Calculated values of lattice parameter a and formation energy across crystals of space group P-6

For 7 crystals of space group P-6, the lattice parameter a and formation energy were calculated with revPBE using SIESTA, and the results are collected in the table below. The mean atomic mass is derived from the formula alone and is included for reference.

\begin{tabular}{lrrr}
\hline
crystal & a (Å) & mean atomic mass (u) & formation energy (eV/atom) \\
\hline
TaVC2 & 5.1375 & 63.98 & -0.063 \\
TaCrC2 & 5.1168 & 64.24 & 0.087 \\
Ta3V2CrC6 & 5.1546 & 64.07 & -0.036 \\
TaNbC2 & 5.3422 & 74.47 & -0.156 \\
Ta2NbC3 & 5.3254 & 81.81 & -0.161 \\
TaRuC2 & 5.2854 & 76.51 & 0.356 \\
Ta2NbP3 & 6.2379 & 91.29 & -0.399 \\
\hline
\end{tabular}

At 6.2379 Å, the lattice parameter a of Ta2NbP3 is the largest in the set. At the other end, TaCrC2 has a lattice parameter a of 5.1168 Å. Sorting the table by mean atomic mass shows the lattice parameter a generally increasing as well, with some exceptions. TaCrC2 and TaVC2 go against this tendency. TaCrC2 has the higher mean atomic mass (64.24 u against 63.98 u), yet its lattice parameter a is smaller (5.1168 Å against 5.1375 Å). The 3 crystals that contain niobium have a mean lattice parameter a of 5.6352 Å, compared with 5.1736 Å for the rest.